**Computed gap between filled and empty levels and maximum shift of a host atom for a set of point defects in crystals that contain phosphorus**

For 7 point defects in crystals that contain phosphorus, the gap between filled and empty levels and maximum shift of a host atom were calculated with PBEsol in VASP 6.6.1 and are given in the table.

| crystal | crystal structure | defect | gap between filled and empty levels (eV) | max. shift of a host atom (Å) |
|---|---|---|---|---|
| AlInSbP | Pmm2 | Al-on-In antisite, cell of 32 atoms | 0.27 | 0.13 |
| Al2GaAs2P | P3m1 | As vacancy (next to 1 Al and 3 Ga), cell of 23 atoms | 0.00 | 0.45 |
| AlGa3As3P | R3m | P-on-As antisite (next to 1 Al and 3 Ga), cell of 32 atoms | 0.93 | 0.08 |
| GaInP2 | Pm | Ga-on-In antisite (site 1 of 3), cell of 24 atoms | 0.75 | 0.16 |
| Ga8SbAs6P | Pmm2 | Sb-on-As antisite (site 2 of 3), cell of 32 atoms | 0.26 | 0.13 |
| GaInAsP | R3m | Ga vacancy, cell of 27 atoms | 0.00 | 2.18 |
| Al2In3SbP4 | Cm | Al interstitial, cell of 31 atoms | 0.00 | 0.82 |

As a rule, a larger maximum shift of a host atom goes with a smaller gap between filled and empty levels, though not in every case. Compare the Ga-on-In antisite in GaInP2 with the Sb-on-As antisite in Ga8SbAs6P: maximum shift of a host atom 0.16 Å against 0.13 Å, gap between filled and empty levels 0.75 eV against 0.26 eV. The maximum shift of a host atom of the Ga-on-In antisite in GaInP2 is larger, yet its gap between filled and empty levels is larger.